# Heat capacity at 300 K, static permittivity and Grüneisen parameter across crystals that contain sulfur

This brief covers 6 crystals that contain sulfur. For each, it gives heat capacity at 300 K, static permittivity and Grüneisen parameter. The values come from PBEsol calculations run in Quantum ESPRESSO.

```
crystal,structure,isobaric heat capacity at 300 K (J/(K·mol of atoms)),static relative permittivity,Grüneisen parameter at 300 K
MgS,wurtzite,22,6.79,0.449
NbCu3S4,P-43m,23,7.11,0.867
Be2SeS,P-4m2,19,7.59,0.846
BaSr3S4,Pm-3m,24,13.26,1.480
Ba4Se3S,Pm-3m,25,14.74,1.499
Sr2TeS,P4/mmm,25,19.26,1.908
```

The static permittivity and the Grüneisen parameter tend to rise together. Crystals with a higher static permittivity mostly have a larger Grüneisen parameter. Be2SeS and NbCu3S4 form an exception. Be2SeS has a higher static permittivity (7.59 against 7.11). Its Grüneisen parameter is smaller all the same (0.846 against 0.867). The highest static permittivity belongs to Sr2TeS, at 19.26. The lowest belongs to MgS, at 6.79.